Using VASP with TM, the density, volume per atom and band gap were calculated for 8 crystals of space group Imm2. The table below shows what came out. The mean atomic mass is not a result of the calculations. It follows directly from the chemical formula.

```
crystal    density (g/cm³)  mean atomic mass (u)  volume per atom (Å³)  band gap (eV)
AlB2N3                 3.5                  15.1                 7.243            3.0
AlGa2N3                5.2                  34.7                11.099            2.5
ZrTiNbN3               7.0                  45.7                10.766            0.0
Al2GaAs2P              3.9                  50.8                21.729            1.4
ZrHfTiN3               9.0                  59.9                11.085            0.0
Al2GaSb2P              4.3                  66.4                25.634            0.6
Li2SnTe3               4.5                  85.9                31.421            0.6
Al2GaBi2P              5.8                  95.4                27.228            0.0
```

In this table, a larger volume per atom mostly comes with a higher mean atomic mass. We should read this as a tendency, since not every pair of crystals follows it. One exception is given by AlGa2N3 and ZrTiNbN3, with values of volume per atom of 11.099 Å³ and 10.766 Å³ and values of mean atomic mass of 34.7 u and 45.7 u. Here the crystal with the larger volume per atom, AlGa2N3, has the lower mean atomic mass. It helps to compare groups. Among the 4 crystals that contain nitrogen, the volume per atom averages 10.048 Å³, whereas the remaining crystals average 26.503 Å³. Of all the crystals in the table, Li2SnTe3 has the largest volume per atom, at 31.421 Å³, and AlB2N3 has the smallest volume per atom, at 7.243 Å³.